For 12 crystals that contain silver, the densities given below were obtained from PET-OMat-S calculations performed with UPET. Only the mean atomic mass is taken directly from the formula rather than from the calculations.

| crystal | mean atomic mass (u) | density (g/cm³) |
|---|---|---|
| Al7Ag (R-3m) | 37.09 | 3.7 |
| AlAgS2 (P6_3/mmc) | 49.74 | 4.1 |
| LiAgSe (half-Heusler) | 64.59 | 5.2 |
| Ti2Al3Ag3 (Pm) | 62.54 | 6.2 |
| YAgTe2 (P-42_1m) | 112.99 | 6.3 |
| Al2CoAg (Heusler) | 55.19 | 6.6 |
| AgBiO2 (P6_3/mmc) | 87.21 | 7.7 |
| TiNi2Ag (Heusler) | 68.28 | 8.3 |
| ScHfAg2 (P4/mmm) | 109.80 | 9.1 |
| Nb2Co2CuAg (Pmma) | 79.18 | 9.1 |
| NiCu2Ag (P3m1) | 73.41 | 9.3 |
| Ta3AgW4 (Pm) | 173.26 | 16.9 |

The density is highest for Ta3AgW4 (16.9 g/cm³) and lowest for Al7Ag (3.7 g/cm³). The density tends to be higher where the mean atomic mass is higher, although the trend is not strict. One departure from the trend involves YAgTe2 and NiCu2Ag: YAgTe2 has the higher mean atomic mass of the two (112.99 u versus 73.41 u) but the lower density (6.3 g/cm³ versus 9.3 g/cm³). Although the atoms of YAgTe2 are heavier, it is the less dense of the two because they take up more room, with a volume per atom of 29.9 Å³ against 13.1 Å³ for NiCu2Ag. Since density is the mean atomic mass divided by the volume per atom, this accounts for the difference entirely. Averaged over the 4 crystals that contain aluminium, the density is 5.2 g/cm³, and over the others 9.0 g/cm³.